### Table of maximum atomic spin moment, formation energy and band gap for crystals that contain lanthanum

Calculated values only: maximum atomic spin moment, formation energy and band gap of 10 crystals that contain lanthanum, obtained with the unnamed plane-wave code at the LDA level.

<table>
<tr><th>crystal</th><th>structure</th><th>max. spin moment of an atom (μB)</th><th>formation energy (eV/atom)</th><th>band gap (eV)</th></tr>
<tr><td>La4Mn3Co5Ge4</td><td>R3m</td><td>1.7</td><td>-0.32</td><td>0.0</td></tr>
<tr><td>La2MnRuO6</td><td>Fm-3m</td><td>2.2</td><td>-2.63</td><td>0.0</td></tr>
<tr><td>La2TiVO6</td><td>Fm-3m</td><td>0.7</td><td>-3.44</td><td>0.0</td></tr>
<tr><td>La4Mn7CoGe4</td><td>R3m</td><td>0.9</td><td>-0.21</td><td>0.0</td></tr>
<tr><td>La2Mn3AuSi4</td><td>P-4m2</td><td>2.4</td><td>-0.53</td><td>0.0</td></tr>
<tr><td>La2TiMnO6</td><td>Fm-3m</td><td>1.1</td><td>-3.28</td><td>0.0</td></tr>
<tr><td>La2CoRuO6</td><td>Fm-3m</td><td>1.5</td><td>-2.44</td><td>0.0</td></tr>
<tr><td>La2MnFeO6</td><td>Fm-3m</td><td>2.4</td><td>-2.84</td><td>0.0</td></tr>
<tr><td>La2MnCoO6</td><td>Fm-3m</td><td>2.5</td><td>-2.79</td><td>0.0</td></tr>
<tr><td>BaLaFe2O6</td><td>Fm-3m</td><td>2.4</td><td>-2.54</td><td>0.0</td></tr>
</table>

At -0.21 eV/atom, the formation energy of La4Mn7CoGe4 is the highest in the set, while La2TiVO6 sits at the bottom with -3.44 eV/atom. Within this set, the maximum atomic spin moment cannot be read off from the formation energy. The 7 crystals that contain oxygen have a mean formation energy of -2.85 eV/atom. The others average -0.35 eV/atom.